For 10 crystals of two elements, the table reports the mean nearest-neighbour distance and density as calculated with PBEsol0 in VASP 6.6.1. The formula gives the mean atomic mass directly. It is not an outcome of the calculations.

\begin{tabular}{lrrr}
\hline
crystal & mean atomic mass (u) & mean nearest-neighbour distance (Å) & density (g/cm³) \\
\hline
Li2O (antifluorite) & 10.0 & 1.97 & 2.119 \\
BN (zinc blende) & 12.4 & 1.55 & 3.573 \\
MgO (rock salt) & 20.2 & 2.09 & 3.684 \\
CaF2 (fluorite) & 26.0 & 2.34 & 3.282 \\
MgS (zinc blende) & 28.2 & 2.44 & 2.103 \\
ZnO (rock salt) & 40.7 & 2.12 & 7.096 \\
BAs (zinc blende) & 42.9 & 2.05 & 5.330 \\
CdS (zinc blende) & 72.2 & 2.52 & 4.871 \\
Ag2O (antifluorite) & 77.2 & 2.44 & 8.563 \\
PbF2 (fluorite) & 81.7 & 2.54 & 8.037 \\
\hline
\end{tabular}

The table shows a tendency for the mean nearest-neighbour distance to be larger when the mean atomic mass is higher. One exception involves BAs and CaF2. The mean atomic mass of BAs (42.9 u) exceeds that of CaF2 (26.0 u), while its mean nearest-neighbour distance (2.05 Å) is smaller than that of CaF2 (2.34 Å). No crystal here exceeds PbF2 in mean nearest-neighbour distance (2.54 Å), and none falls below BN (1.55 Å).